The density, volume per atom, net spin moment per atom and formation energy of 8 crystals that contain tantalum were calculated with PBEsol, using VASP, and are given in the table.

| crystal | structure | density (g/cm³) | volume per atom (Å³) | net moment per atom (μB) | formation energy (eV/atom) |
|---|---|---|---|---|---|
| Ta5CrC6 | C2/m | 13.36 | 10.7 | 0.2 | -0.51 |
| TaNbCo4 | R-3m | 11.58 | 12.2 | 0.1 | -0.23 |
| TaCrN2 | Cm | 9.88 | 11.0 | 0.4 | -0.63 |
| TaV2C3 | P-62c | 8.92 | 9.9 | 0.2 | -0.15 |
| TaCrO4 | I4_1md | 7.64 | 10.8 | 0.5 | -2.55 |
| Ba4TiTa2FeO12 | I4/mmm | 7.59 | 13.2 | 0.2 | -2.96 |
| Ta2FeCuO7 | C2 | 6.99 | 12.8 | 0.4 | -2.07 |
| TaVO4 | Pmma | 4.61 | 17.8 | 0.3 | -2.51 |

Volume per atom is largest for TaVO4 (17.8 Å³) and smallest for TaV2C3 (9.9 Å³). On the whole, density runs against volume per atom: the larger the volume per atom, the lower the density, with exceptions. One exception: the volume per atom of TaNbCo4 is larger than that of TaV2C3, 12.2 Å³ against 9.9 Å³, yet its density, 11.58 g/cm³, is higher than 8.92 g/cm³. The higher density of TaNbCo4 comes from heavier atoms (84.9 u on average, against 53.1 u for TaV2C3), which more than make up for its larger volume per atom.